### A table of bulk modulus and longitudinal speed of sound for crystals that contain tantalum

The table below gives the bulk modulus and longitudinal speed of sound for 11 crystals that contain tantalum. All numbers come from PBE calculations run in GPAW 26.7.0.

| crystal | structure | bulk modulus (GPa) | longitudinal speed of sound (km/s) |
|---|---|---|---|
| Ti3TaC4 | Pm-3m | 274.10 | 8.501 |
| TaAlFe2 | Heusler | 221.54 | 6.315 |
| TaMnAlRh | F-43m | 217.88 | 5.885 |
| TaNbAl2Fe4 | R-3m | 216.78 | 6.698 |
| ZrTaB2 | R-3m | 203.00 | 6.314 |
| TaNbP2 | Cm | 197.03 | 6.300 |
| LiTaRu2 | Heusler | 189.79 | 4.976 |
| Na2TaNbO6 | P4/mmm | 187.35 | 7.760 |
| TaNb | CsCl type | 182.81 | 4.477 |
| TaAs | I4_1md | 176.25 | 4.957 |
| TaAs | NiAs type | 172.33 | 5.042 |

Of all crystals in the table, Ti3TaC4 has the highest longitudinal speed of sound, at 8.501 km/s. TaNb has the lowest longitudinal speed of sound, at 4.477 km/s. In most cases, a higher longitudinal speed of sound goes with a higher bulk modulus. Comparing Na2TaNbO6 and TaMnAlRh shows an exception. The longitudinal speed of sound is higher for Na2TaNbO6 (7.760 km/s) than for TaMnAlRh (5.885 km/s). The bulk modulus, however, is lower for Na2TaNbO6 (187.35 GPa) than for TaMnAlRh (217.88 GPa). Some of these crystals exist only on paper. Calculations like ours cannot show whether all of them can be made.